Here we consider 9 crystals of space group P3m1 and report their density, formation energy, volume per atom and density of states near the Fermi level, which were calculated at the SCAN level with VASP 6.6.1.

| crystal | density (g/cm³) | formation energy (eV/atom) | volume per atom (Å³) | DOS within 0.2 eV of the Fermi level (states/eV per atom) |
|---|---|---|---|---|
| In2Cu3Ag | 9.0 | 0.20 | 16.300 | 0.310 |
| MgPbAs2 | 5.5 | -0.20 | 28.866 | 0.092 |
| In2PN | 5.6 | -0.02 | 20.232 | 0.099 |
| Al2Cu3Ag | 7.2 | -0.07 | 13.556 | 0.304 |
| TiVMoN3 | 7.0 | -1.13 | 9.349 | 0.486 |
| Al3NiIrRu | 9.5 | -0.99 | 12.568 | 0.419 |
| Si3GeSn2 | 4.4 | 0.19 | 24.788 | 0.228 |
| NbVB | 6.6 | -0.23 | 12.974 | 0.678 |
| Ge2Pb5C3 | 8.5 | 1.10 | 23.819 | 0.207 |

Among these crystals, MgPbAs2 has the largest volume per atom, at 28.866 Å³, while TiVMoN3 has the smallest, at 9.349 Å³. In most cases, a crystal with a larger volume per atom than another has a lower density of states near the Fermi level. Not every pair follows this pattern. Although Si3GeSn2 has a larger volume per atom than In2PN, 24.788 Å³ versus 20.232 Å³, its density of states near the Fermi level of 0.228 states/eV per atom is higher than that of In2PN, which is 0.099 states/eV per atom.